## Debye temperature, maximum zone-centre phonon frequency without LO shift and lattice parameter a for crystals of space group Cm that contain copper

Calculated values of Debye temperature, maximum zone-centre phonon frequency without LO shift and lattice parameter a are given below for 13 crystals of space group Cm that contain copper. All calculations used EAM and were run in LAMMPS 22 Jul 2025.

```
crystal,elastic Debye temperature (K),"max. phonon at Γ, no LO shift (cm⁻¹)",a (Å)
Co2Ni3Cu2,423.64,305.5,8.327
CoNiCu,405.40,300.0,9.354
Co3NiCu2,402.95,307.3,13.124
Co4NiCu5,388.44,294.1,9.405
Ti2Al3Cu,372.60,307.5,8.974
CoCu5Pt,320.64,271.4,11.126
NiCu2Pt,311.01,285.5,8.424
Co2CuPt,299.89,285.7,8.488
Co2CuAg,296.17,260.7,8.690
NiCu3Pt2,270.85,264.6,13.286
NiCuAgPd,265.06,235.1,8.820
Cu3AgPt,239.62,235.3,8.891
Cu4AgPt,220.96,239.4,8.425
```

The data suggest that the maximum zone-centre phonon frequency without LO shift is generally higher for crystals with a higher Debye temperature. Compare CoNiCu with Ti2Al3Cu: Debye temperature 405.40 K against 372.60 K, maximum zone-centre phonon frequency without LO shift 300.0 cm⁻¹ against 307.5 cm⁻¹. Here the higher Debye temperature comes with a lower maximum zone-centre phonon frequency without LO shift, contrary to the tendency. At the top of the range for Debye temperature is Co2Ni3Cu2, with 423.64 K. At the bottom is Cu4AgPt, with 220.96 K. Averaged over the 4 crystals that contain silver, the Debye temperature is 255.45 K. For the others the mean is 355.05 K.